### Log entry: Fermi velocity and net spin moment per atom of crystals of space group P3m1

Below are the Fermi velocity and net spin moment per atom for 12 crystals of space group P3m1. I computed every value with PBE in Quantum ESPRESSO. Geometries: relaxed earlier with PBEsol, then kept fixed for these calculations.

| crystal | mean Fermi velocity (×10⁵ m/s) | net moment per atom (μB) |
|---|---|---|
| Cu2NCl | 2.18 | 0.15 |
| InCoAu2 | 2.85 | 0.39 |
| VMnAsP | 2.29 | 0.41 |
| MnWAsP | 3.48 | 0.47 |
| CoCuPt | 3.76 | 0.65 |
| Co2TeO | 1.97 | 0.67 |
| Mn2NCl | 1.86 | 0.69 |
| CoNiCu | 3.13 | 0.74 |
| Co2RhMo | 3.11 | 0.77 |
| CoIr | 3.49 | 0.83 |
| CoNiPt | 3.34 | 0.92 |
| FeCoNi | 2.52 | 1.58 |

Of all rows, FeCoNi shows the largest net spin moment per atom, at 1.58 μB. The smallest net spin moment per atom belongs to Cu2NCl, at 0.15 μB. Sorting by the net spin moment per atom does not bring the Fermi velocity into any recognisable order. I split the table: the 3 crystals that contain nickel average 1.08 μB in net spin moment per atom, the remaining ones 0.56 μB.